The following 7 crystals that contain indium are shown with density and mean nearest-neighbour distance. The calculations used PET-OMAD-S and were run in UPET 0.3.1. The mean atomic mass was not calculated with the other values. It is taken from the formula.

\begin{tabular}{lrrrr}
\hline
crystal & structure & mean atomic mass (u) & density (g/cm³) & mean nearest-neighbour distance (Å) \\
\hline
AlGa4In3N8 & Pm & 47.6 & 6.2 & 1.9665 \\
AlGa2In3N6 & P31m & 49.6 & 6.2 & 1.9709 \\
Ca2VInO6 & P4/mmm & 34.2 & 4.6 & 2.0652 \\
In7As2N5 & R3m & 73.1 & 6.6 & 2.2470 \\
In2Ni3Sb2 & C2/m & 92.7 & 8.8 & 2.5903 \\
In2CuAu3SnBi2 & P3m1 & 157.9 & 11.0 & 2.7508 \\
InAu3 & I4/mmm & 176.4 & 16.4 & 2.9121 \\
\hline
\end{tabular}

InAu3 has the highest density in the table, 16.4 g/cm³. Ca2VInO6 has the lowest density, 4.6 g/cm³. Crystals with a higher mean atomic mass mostly have a higher density too. Crystals that contain nitrogen, 3 of them, have a mean density of 6.3 g/cm³. The remaining ones have a mean of 10.2 g/cm³.